Using MACE, the density and volume per atom of 10 crystals that contain gallium were calculated with MACE-MPA-0. The results are set out in the table below. Unlike the other columns, the mean atomic mass was not calculated but taken from the formula.

| crystal | structure | mean atomic mass (u) | density (g/cm³) | volume per atom (Å³) |
|---|---|---|---|---|
| GaNiCuPt | F-43m | 97 | 12.2 | 13.17 |
| GaInAg2Te4 | Ama2 | 114 | 5.6 | 33.76 |
| Ga2CoO4 | spinel | 37 | 5.7 | 10.87 |
| Ga3InB | Pm-3m | 67 | 6.2 | 18.08 |
| V2GaC | P6_3/mmc | 46 | 6.4 | 11.96 |
| AlGa7Sb3As5 | Cm | 78 | 5.0 | 25.85 |
| Ba3GaPO7 | P6_3mc | 52 | 4.6 | 18.82 |
| Al2Ga2Cu7 | P-6m2 | 58 | 7.1 | 13.63 |
| AlGa2BN4 | Cm | 29 | 4.9 | 9.88 |
| AlGa3AsP3 | Amm2 | 50 | 3.9 | 21.47 |

By and large, volume per atom and mean atomic mass rise together in this table, with a larger volume per atom usually meaning a higher mean atomic mass. An exception is AlGa3AsP3: its volume per atom is larger than that of GaNiCuPt (21.47 Å³ against 13.17 Å³), yet its mean atomic mass is lower (50 u against 97 u). The volume per atom ranges from 9.88 Å³ for AlGa2BN4 to 33.76 Å³ for GaInAg2Te4.

Whether all of these crystals can be made is not something calculations of this sort can settle. Some of them exist only on paper.